# Layer spacing and band gap of sheets that contain bromine

For 11 sheets that contain bromine, the layer spacing and band gap shown below come from calculations with r2SCAN+D3(BJ), run in the unnamed code.

| crystal | form | layer spacing (Å) | band gap (eV) |
|---|---|---|---|
| YBr | 2 layers | 10.0008 | 0.0 |
| Ca2CuBr2O2 | 3 layers | 8.5542 | 0.0 |
| BiBrO | 2 layers | 8.2685 | 2.7 |
| CaHBr | 2 layers | 8.0067 | 4.7 |
| Ti4BrN4Cl3 | 2 layers | 7.9622 | 0.7 |
| NbBr2O | 2 layers | 6.7590 | 1.1 |
| Nb2SeS3Br4 | 3 layers | 6.4870 | 1.5 |
| CdBr2 | 3 layers | 6.3237 | 3.7 |
| AuBr | 5 layers | 6.2227 | 1.9 |
| TiPBr | 5 layers | 6.0914 | 0.0 |
| IrBr3 | 2 layers | 6.0430 | 2.0 |

As for band gap and layer spacing, the table gives no sign that one tracks the other.